The table below lists the c-axis product of resistivity and mean free path and formation energy of 9 crystals of space group R-3m, all calculated with PBE in Quantum ESPRESSO 7.5.

```
crystal  c-axis product of resistivity and mean free path (×10⁻¹⁶ Ω m²)  formation energy (eV/atom)
CuMo3                                                            15.886                      0.3903
AgBi2                                                            13.002                      0.1331
Al3Cu                                                             6.814                     -0.0626
Al2AsP                                                           16.372                     -0.2745
Al2PN                                                            20.374                     -0.4223
Ba2N                                                            126.881                     -0.4358
Sr2N                                                            201.032                     -0.5581
Ca2N                                                            263.930                     -0.7669
ZrHfC2                                                           29.201                     -0.9611
```

The largest c-axis product of resistivity and mean free path belongs to Ca2N and the smallest c-axis product of resistivity and mean free path to Al3Cu, with 263.930 ×10⁻¹⁶ Ω m² and 6.814 ×10⁻¹⁶ Ω m² respectively. Sorting the table by formation energy shows that the c-axis product of resistivity and mean free path mostly goes the other way, so a higher formation energy tends to go with a smaller c-axis product of resistivity and mean free path. An exception to this trend shows up with CuMo3 and Al3Cu. Although CuMo3 has the higher formation energy of the two (0.3903 eV/atom against -0.0626 eV/atom), its c-axis product of resistivity and mean free path is larger, at 15.886 ×10⁻¹⁶ Ω m² against 6.814 ×10⁻¹⁶ Ω m². In the series Ca2N 263.930 ×10⁻¹⁶ Ω m², Sr2N 201.032 ×10⁻¹⁶ Ω m², Ba2N 126.881 ×10⁻¹⁶ Ω m², only one element changes, moving down its group, and the c-axis product of resistivity and mean free path falls at every step.